## Formation energy, lattice parameter a and density calculated for crystals of space group P-42_1m that contain sulfur

Calculations with PBEsol in GPAW give the formation energy, lattice parameter a and density of the 6 crystals of space group P-42_1m that contain sulfur listed in the table below. The mean atomic mass in the table is not a result of the calculations. It follows directly from the formula.

```
crystal	formation energy (eV/atom)	a (Å)	mean atomic mass (u)	density (g/cm³)
BaTe2S	-0.8530	7.48	106	5.585
BaTeS2	-1.1422	7.23	82	5.319
YAgS2	-1.3955	6.41	65	5.172
BaS3	-1.1579	6.82	58	4.059
ScAgS2	-1.2501	6.20	54	4.867
Na2SrSiS4	-1.2245	6.85	36	2.216
```

Of all the crystals in the table, BaTe2S has the largest lattice parameter a, 7.48 Å, and ScAgS2 the smallest, 6.20 Å. Crystals with a larger lattice parameter a tend to have a higher formation energy as well, though the rule is not without exceptions. YAgS2 is an exception: its lattice parameter a is larger than that of ScAgS2 (6.41 Å against 6.20 Å), yet its formation energy is lower, −1.3955 eV/atom against −1.2501 eV/atom. The 3 crystals that contain barium have a mean lattice parameter a of 7.18 Å, the others one of 6.49 Å.